Crystals that contain selenium: density and mean nearest-neighbour distance

We calculated the density and mean nearest-neighbour distance of 6 crystals that contain selenium with rev-vdW-DF2, using VASP, and collected the results in the table. The mean atomic mass column needs no calculation of the crystal. The formula fixes it.

```
crystal	density (g/cm³)	mean nearest-neighbour distance (Å)	mean atomic mass (u)
HfWSe4 (Cm)	8.464	2.59	113
PdPtSe4 (P2/m)	8.448	2.53	103
InBi3Se6 (R3m)	7.176	2.87	122
Ga2TeSe (P-6m2)	5.150	2.52	87
Ga4Se3S (P3m1)	4.712	2.44	68
MgSnSeS (P-6m2)	3.380	2.56	64
```

The mean nearest-neighbour distance ranges from 2.44 Å for Ga4Se3S up to 2.87 Å for InBi3Se6. Crystals with a higher mean atomic mass mostly have a larger mean nearest-neighbour distance as well. MgSnSeS and Ga2TeSe break the rule: Ga2TeSe has a higher mean atomic mass (87 u against 64 u) and still a smaller mean nearest-neighbour distance (2.52 Å against 2.56 Å).